Crystals that contain barium: computed volume per atom and density

The table below gives the volume per atom and density of 9 crystals that contain barium, all calculated with PET-OMAD-S in UPET.

```json
[
  {"crystal": "Ba2IrO4", "structure": "I4/mmm", "volume per atom (Å³)": 15.028, "density (g/cm³)": 8.4},
  {"crystal": "Ba2TaBiO6", "structure": "I4/m", "volume per atom (Å³)": 15.554, "density (g/cm³)": 8.1},
  {"crystal": "BaPd2AsP", "structure": "Cmm2", "volume per atom (Å³)": 20.579, "density (g/cm³)": 7.4},
  {"crystal": "BaSrPd4P4", "structure": "C2/m", "volume per atom (Å³)": 17.775, "density (g/cm³)": 7.2},
  {"crystal": "BaIn2", "structure": "Imma", "volume per atom (Å³)": 31.265, "density (g/cm³)": 6.5},
  {"crystal": "BaZn2As2", "structure": "I4/mmm", "volume per atom (Å³)": 22.268, "density (g/cm³)": 6.2},
  {"crystal": "Ba2ScSbS6", "structure": "Fm-3m", "volume per atom (Å³)": 24.251, "density (g/cm³)": 4.3},
  {"crystal": "Ba3Y2S6", "structure": "I4/mmm", "volume per atom (Å³)": 29.398, "density (g/cm³)": 4.0},
  {"crystal": "BaCSNCl", "structure": "P2_1/m", "volume per atom (Å³)": 22.629, "density (g/cm³)": 3.4}
]
```

Crystals with a larger volume per atom mostly have a lower density, though not without exceptions. Not every pair follows the tendency. BaIn2 has a larger volume per atom than BaCSNCl (31.265 Å³ against 22.629 Å³), yet its density of 6.5 g/cm³ is higher than the 3.4 g/cm³ of BaCSNCl.

Although BaIn2 has the larger volume per atom, it is denser than BaCSNCl, because its mean atomic mass is higher: 122.3 u against 46.2 u. Density is mean atomic mass over volume per atom, so the heavier atoms outweigh the extra room. Averaged over the 3 crystals that contain sulfur, the volume per atom is 25.426 Å³, against 20.412 Å³ for the rest.